# Computed band gaps for crystals of space group P3m1 that contain oxygen

Using WC in Quantum ESPRESSO 7.5, we calculated the band gaps of 11 crystals of space group P3m1 that contain oxygen, and the results are collected in the table below. The structures used here come from an earlier relaxation with PBEsol, a different method from the one used for the values. The mean atomic mass is given by the formula of each crystal, not by the calculations.

| crystal | mean atomic mass (u) | band gap (eV) |
|---|---|---|
| Si3GeO8 | 23.7 | 4.808 |
| ZrHfTiPb3O9 | 72.2 | 2.792 |
| SrHfCO | 73.5 | 1.393 |
| MgZn5O6 | 37.3 | 0.918 |
| SrGeCO | 47.1 | 0.871 |
| SrSnCO | 58.6 | 0.361 |
| AlWCO | 59.7 | 0.000 |
| MgCu3O4 | 34.9 | 0.000 |
| AlCuO2 | 30.6 | 0.000 |
| GaCuO2 | 41.3 | 0.000 |
| InCuO2 | 52.6 | 0.000 |

The mean atomic mass and the band gap show no clear relation to each other here.

Band gaps calculated with WC are usually smaller than measured ones.